Computed longitudinal speed of sound and minimum direct gap for a set of crystals that contain aluminium

Here you find 19 crystals that contain aluminium with their longitudinal speed of sound and minimum direct gap, each calculated with PBEsol in SIESTA.

\begin{tabular}{lrrr}
\hline
crystal & structure & longitudinal speed of sound (km/s) & minimum direct gap (eV) \\
\hline
AlF3 & ReO3 type & 9.24 & 8.214 \\
AlN & rock salt & 11.86 & 5.686 \\
AlN & NiAs type & 11.05 & 4.971 \\
AlN & zinc blende & 10.49 & 4.200 \\
AlN & P6\_3/mmc & 10.35 & 3.610 \\
ScAlN2 & R-3m & 10.37 & 2.528 \\
AlInO3 & R-3c & 7.17 & 1.965 \\
AlAs & wurtzite & 5.78 & 1.817 \\
AlGa2P3 & I-4m2 & 6.56 & 1.685 \\
AlSb & zinc blende & 4.74 & 1.501 \\
AlPSe4 & I-4 & 3.26 & 1.484 \\
Al3CuAs2Se2 & P-4m2 & 5.21 & 0.971 \\
Al3CuAs2Te2 & P-4m2 & 4.82 & 0.849 \\
Al3SbP2 & P3m1 & 6.24 & 0.726 \\
HfAlAu & half-Heusler & 4.54 & 0.642 \\
AlP & R-3m & 7.63 & 0.641 \\
InAlSb2 & R3m & 4.05 & 0.416 \\
AlGaSbP & Pmm2 & 5.21 & 0.385 \\
AlGa2Sb3 & I-4m2 & 4.31 & 0.359 \\
\hline
\end{tabular}

In general, a higher longitudinal speed of sound goes with a larger minimum direct gap in this table. AlGaSbP and AlPSe4 go against the tendency. The longitudinal speed of sound of AlGaSbP is higher (5.21 km/s, compared with 3.26 km/s), and still its minimum direct gap is smaller: 0.385 eV compared with 1.484 eV. If you average the longitudinal speed of sound over the 5 crystals that contain nitrogen, you get 10.82 km/s. For the remaining crystals you get 5.63 km/s.